# Computed volume per atom and band gap for a set of crystals of space group Cm

The table lists 16 crystals of space group Cm with their volume per atom and band gap, calculated with vdW-DF-C09 in SIESTA 5.4.2. Values of mean atomic mass follow directly from the chemical formula.

```
crystal          mean atomic mass (u)  volume per atom (Å³)  band gap (eV)
LaTi2SbO6                          45                12.164            0.0
CuAgSi4P6                          39                18.829            0.0
YBi2SbS6                           82                24.898            0.9
AlIn3As2P2                         73                25.957            0.6
YGa5N6                             43                12.602            1.5
GaInBiAs                          117                30.442            0.0
WMoTe2S2                          100                20.930            0.4
Bi2Sb2Te3Se3                      128                30.538            0.2
YAl3P4                             37                23.124            1.5
Si2Ge2SnPb                         88                26.704            0.0
Al3InBP5                           36                19.629            0.8
ZrHf2TeSeS4                        87                23.877            0.3
Al2Ga2In4Sb3As5                    87                28.322            0.0
Hf2TeSe2S                         112                24.966            0.0
Ga5InN6                            46                12.264            1.2
Ti2FeSeS3                          47                15.516            0.0
```

Where the mean atomic mass is higher, the volume per atom is mostly larger too. WMoTe2S2 and AlIn3As2P2 run against this. WMoTe2S2 has the higher mean atomic mass (100 u against 73 u), but its volume per atom, 20.930 Å³, is smaller than the 25.957 Å³ of AlIn3As2P2. An exception is also observed between LaTi2SbO6 and Al3InBP5. With mean atomic mass values of 45 u and 36 u, the higher mean atomic mass belongs to LaTi2SbO6. However, the volume per atom of LaTi2SbO6 (12.164 Å³) is smaller than that of Al3InBP5 (19.629 Å³).